We ran SevenNet-l3i5 calculations in SevenNet for 8 crystals that contain boron. The table shows the resulting estimated Vickers hardness and mean nearest-neighbour distance.

| crystal | structure | estimated Vickers hardness (GPa) | mean nearest-neighbour distance (Å) |
|---|---|---|---|
| B4P3N | P-43m | 18.88 | 1.7657 |
| AlBP2 | R3m | 7.51 | 2.0572 |
| Al3BSb2As2 | Pmm2 | 3.80 | 2.4426 |
| Al2GaBAs4 | Cm | 4.57 | 2.2930 |
| BP | zinc blende | 8.24 | 1.9682 |
| GaB2As3 | P3m1 | 6.15 | 2.1332 |
| InB4Sb5 | Cm | 5.46 | 2.3305 |
| B3AsP2 | Cmc2_1 | 12.61 | 1.9807 |

- The estimated Vickers hardness and the mean nearest-neighbour distance mostly run against each other: a higher estimated Vickers hardness usually means a smaller mean nearest-neighbour distance.
- InB4Sb5 is an exception. Its estimated Vickers hardness is higher than that of Al2GaBAs4 (5.46 GPa against 4.57 GPa), but its mean nearest-neighbour distance is larger (2.3305 Å against 2.2930 Å).
- The largest mean nearest-neighbour distance is found for Al3BSb2As2 (2.4426 Å), the smallest mean nearest-neighbour distance for B4P3N (1.7657 Å).